### Calculated effective hole masses of crystals of space group P4/mmm that contain oxygen

Here are the calculated effective hole masses of 7 crystals of space group P4/mmm that contain oxygen. Method: mBJ, run in VASP 6.6.1. The relaxed structures come from PBE. The mean atomic mass is not a calculated result. It follows from the formula.

| crystal | mean atomic mass (u) | hole mass (mₑ) |
|---|---|---|
| LiMg6AlO8 | 19 | 1.71 |
| ScTaSn2O6 | 56 | 0.52 |
| TaInSn2O6 | 63 | 0.67 |
| ZrTiPb2O6 | 65 | 0.57 |
| NbGaPb2O6 | 67 | 0.62 |
| TiSnPb2O6 | 68 | 0.65 |
| HfTiPb2O6 | 74 | 0.58 |

The effective hole mass is largest for LiMg6AlO8, with 1.71 mₑ, and smallest for ScTaSn2O6, with 0.52 mₑ. We see no clear link between the mean atomic mass and the effective hole mass here. The mean effective hole mass is 0.60 mₑ for the 4 crystals that contain lead and 0.97 mₑ for the rest.